This brief covers 12 point defects in crystals that contain silicon. The change in volume per atom and distance to the site's neighbours in the table come from my PBE calculations in the unnamed plane-wave code.

```
crystal,crystal structure,defect,change in volume (%),mean distance to neighbours (Å)
SiC,P3m1,5% P,-0.566,1.8409
Si3Ge2SnN8,Pm,"Al-doped, cell of 28 atoms",2.063,1.8645
Si4SnC5,P3m1,"Ga-doped, cell of 70 atoms",-1.019,2.0022
Si7Ge,P-43m,12.5% Ga,0.036,2.3994
Si2GeSn,P-4m2,12.5% Al,1.202,2.5649
CoNi3Si4,R3,6.25% Al,0.381,2.5975
TiSi,Pnma,12.5% Nb,0.452,2.6502
PtIrSi2,Pmn2_1,12.5% Ru,-0.274,2.6568
HfSi,Pnma,12.5% Nb,-1.318,2.7253
ZrSi2,Cmcm,5% Ge,0.500,2.7508
Ni3PdSi2Ge2,Pm,12.5% Bi,3.071,2.7591
Zr4Pd3PtSi4,Pm,"V-doped, cell of 24 atoms",-1.711,3.0230
```

- In this table, the change in volume per atom and the distance to the site's neighbours show no clear relation.
- I find the largest change in volume per atom for Ni3PdSi2Ge2 with 12.5% Bi (3.071 %) and the smallest for V-doped Zr4Pd3PtSi4 (-1.711 %).
- Mean change in volume per atom: 1.593 % for the 4 crystals that contain germanium, -0.444 % for all others.